The table lists the maximum atomic spin moment and density of states near the Fermi level of 14 crystals of three elements, as calculated with AM05 in SIESTA. The crystal structures were relaxed with r2SCAN before these calculations. The mean atomic mass is not a calculated result but follows from the formula.

| crystal | structure | max. spin moment of an atom (μB) | DOS within 0.2 eV of the Fermi level (states/eV per atom) | mean atomic mass (u) |
|---|---|---|---|---|
| MnAu2Sn | Heusler | 4.157 | 0.30 | 141.90 |
| MnPt2Sn | Heusler | 3.981 | 0.50 | 140.95 |
| Co3Au3Sn2 | R-3m | 1.685 | 1.00 | 125.64 |
| LuInCo2 | Pmma | 1.431 | 1.35 | 101.91 |
| MnAg2Sn | Heusler | 4.144 | 0.33 | 97.35 |
| MnPd2Sn | Heusler | 4.064 | 0.45 | 96.62 |
| Fe2Co2Pt | R3m | 2.763 | 1.18 | 84.93 |
| YInCo2 | Pmma | 1.446 | 1.41 | 80.40 |
| TaAlCo6 | P-6m2 | 1.025 | 1.33 | 70.19 |
| Fe2Co2Pd | R3m | 2.769 | 1.19 | 67.20 |
| MnPdO2 | R-3m | 3.060 | 0.54 | 48.34 |
| SrRuO3 | I4/mcm | 1.046 | 0.59 | 47.34 |
| TiSbO3 | R3m | 0.835 | 0.70 | 43.52 |
| Sr2VO4 | I4/mmm | 0.734 | 0.32 | 41.45 |

A maximum atomic spin moment of 4.157 μB is calculated for MnAu2Sn, the largest value in the table. The smallest, 0.734 μB, belongs to Sr2VO4. A tendency is seen for the mean atomic mass to be higher in crystals whose maximum atomic spin moment is larger. MnPdO2 does not follow this tendency. Compared with LuInCo2, it has the larger maximum atomic spin moment (3.060 μB against 1.431 μB), but the lower mean atomic mass (48.34 u against 101.91 u). The mean maximum atomic spin moment is 3.881 μB for the 5 crystals that contain manganese and 1.526 μB for all others in the table. For MnAu2Sn and MnAg2Sn, the maximum atomic spin moment is almost the same (4.157 μB, 4.144 μB), whereas the mean atomic mass is clearly different (141.90 u, 97.35 u).